**Crystals that contain palladium: computed volume per atom and density of states near the Fermi level**

The table below lists the volume per atom and density of states near the Fermi level of 6 crystals that contain palladium, calculated with PBEsol in GPAW 26.7.0. The column with the mean atomic mass is derived from the formula, not from the calculated results.

```
crystal          mean atomic mass (u)  volume per atom (Å³)  DOS within 0.2 eV of the Fermi level (states/eV per atom)
Ni3PdSi4 (Amm2)                  49.4                12.061                                                      0.275
Al3CdPd2 (Fmm2)                  67.7                16.728                                                      0.403
TiNb2PdSi4 (Pm)                  56.6                14.838                                                      0.431
LaCu4Pd (R3m)                    83.3                15.651                                                      0.512
MnFePd6 (Fm-3m)                  93.7                14.188                                                      0.809
NiPd (WC type)                   82.6                12.796                                                      1.940
```

The lowest density of states near the Fermi level is obtained for Ni3PdSi4 (0.275 states/eV per atom) and the highest density of states near the Fermi level for NiPd (1.940 states/eV per atom). Where a crystal has a higher density of states near the Fermi level than another, its mean atomic mass is in most cases higher as well. A counterexample is given by TiNb2PdSi4 and Al3CdPd2. Although TiNb2PdSi4 has the higher density of states near the Fermi level (0.431 states/eV per atom against 0.403 states/eV per atom), a lower mean atomic mass is obtained for it (56.6 u against 67.7 u).